### Computed elastic constant C13 and lattice parameter a for crystals of space group P4/mbm

The values in the table below are the elastic constant C13 and lattice parameter a of 12 crystals of space group P4/mbm, calculated with MACE-MPA-0 using MACE.

| crystal | C13 (GPa) | a (Å) |
|---|---|---|
| MnCr2B2 | 177 | 5.50 |
| MgHfO3 | 85 | 5.57 |
| SrHfO3 | 94 | 5.78 |
| HfPbO3 | 111 | 5.83 |
| Nb2MnB2 | 215 | 5.86 |
| Hf2AlNi2 | 116 | 6.98 |
| Ga3Ge2 | 44 | 7.18 |
| Al3Ge2 | 54 | 7.63 |
| La2Cu2Ag | 47 | 7.72 |
| Cs3CuF5 | 14 | 8.00 |
| Cs3PtF5 | 16 | 8.05 |
| Y3Ag2 | 41 | 8.33 |

The highest elastic constant C13 belongs to Nb2MnB2 and the lowest elastic constant C13 belongs to Cs3CuF5, with values of 215 GPa and 14 GPa. The lattice parameter a and the elastic constant C13 broadly run against each other here, so that a larger lattice parameter a usually comes with a lower elastic constant C13. An example that does not follow the pattern is Nb2MnB2, whose lattice parameter a of 5.86 Å exceeds the 5.57 Å of MgHfO3, while the elastic constant C13 of Nb2MnB2 (215 GPa) is higher than that of MgHfO3 (85 GPa). The same happens with Hf2AlNi2 and SrHfO3. At 6.98 Å, Hf2AlNi2 has a larger lattice parameter a than SrHfO3 (5.78 Å), but its elastic constant C13 (116 GPa) is still higher than that of SrHfO3 (94 GPa). Although the lattice parameter a of MnCr2B2 (5.50 Å) is close to that of MgHfO3 (5.57 Å), the two crystals are quite far apart in elastic constant C13, with 177 GPa against 85 GPa.